Mean nearest-neighbour distance, density and elastic constant C13 for a set of crystals of space group P4/mmm that contain oxygen

Calculated mean nearest-neighbour distance, density and elastic constant C13 are tabulated for 10 crystals of space group P4/mmm that contain oxygen. Calculations were done with MACE-MPA-0 in MACE 0.3.16.

| crystal | mean nearest-neighbour distance (Å) | density (g/cm³) | C13 (GPa) |
|---|---|---|---|
| KGdCo2O6 | 2.0488 | 6.1 | 123.88 |
| KLaTi2O6 | 2.1158 | 5.0 | 122.25 |
| Zn3GeO4 | 2.1298 | 6.2 | 116.92 |
| TiTaPb2O6 | 2.1534 | 9.2 | 104.73 |
| KScTi2O6 | 2.0726 | 4.0 | 101.12 |
| Sr2ZrOsO6 | 2.1977 | 6.7 | 98.13 |
| Sr2TaAlO6 | 2.1070 | 6.4 | 95.98 |
| Sr2NbPbO6 | 2.2358 | 6.2 | 58.41 |
| Ba3CaSb2O | 2.8416 | 4.0 | 13.44 |
| Ca2InAuO4 | 2.2571 | 6.5 | 5.88 |

KGdCo2O6 has the highest elastic constant C13 in the table, at 123.88 GPa. Ca2InAuO4 has the lowest, at 5.88 GPa. A larger mean nearest-neighbour distance mostly goes with a lower elastic constant C13 here. Against this trend, the elastic constant C13 of TiTaPb2O6 (104.73 GPa) is higher than that of Sr2TaAlO6 (95.98 GPa), even though the mean nearest-neighbour distance of TiTaPb2O6 (2.1534 Å) is larger than that of Sr2TaAlO6 (2.1070 Å). Averaged over the 3 crystals that contain potassium, the elastic constant C13 is 115.75 GPa. Over the remaining crystals it is 70.50 GPa.